### Calculated values: maximum gap near the Fermi level and maximum atomic spin moment of point defects in crystals that contain tantalum

This table gives calculated maximum gap near the Fermi level and maximum atomic spin moment for 7 point defects in crystals that contain tantalum. The calculations used PW91 and were run in SIESTA. Before these calculations, all structures had been relaxed using PBEsol.

\begin{tabular}{lrrrr}
\hline
crystal & crystal structure & defect & max. gap near the Fermi level (eV) & max. spin moment of an atom (μB) \\
\hline
YTaO4 & P2/c & Y vacancy, cell of 23 atoms & 3.08 & 0.53 \\
Li2TaSbO6 & R3 & Li vacancy (site 1 of 2), cell of 39 atoms & 2.94 & 0.06 \\
Li2TaNbO6 & R3 & Ta vacancy, cell of 39 atoms & 2.52 & 0.92 \\
LaYTa2O8 & C2 & Mo-doped, cell of 48 atoms & 2.51 & 0.73 \\
K3Ta2NbB2O12 & Amm2 & O vacancy (site 4 of 7), cell of 39 atoms & 2.47 & 0.62 \\
TaNbO5 & Pmc2\_1 & Ta vacancy, cell of 27 atoms & 1.72 & 1.39 \\
Mg2TaMoO6 & R3 & Mg vacancy (site 1 of 2), cell of 39 atoms & 0.44 & 1.97 \\
\hline
\end{tabular}

Of the crystals listed, the Mg vacancy in Mg2TaMoO6 has the largest maximum atomic spin moment, at 1.97 μB, and the Li vacancy in Li2TaSbO6 has the smallest, at 0.06 μB. A larger maximum gap near the Fermi level tends to go with a smaller maximum atomic spin moment, although the relation is not strict. Against this tendency, the maximum atomic spin moment of the Ta vacancy in Li2TaNbO6 is larger than that of the O vacancy in K3Ta2NbB2O12, 0.92 μB as opposed to 0.62 μB, even though the Ta vacancy in Li2TaNbO6 has the larger maximum gap near the Fermi level of the two (2.52 eV as opposed to 2.47 eV).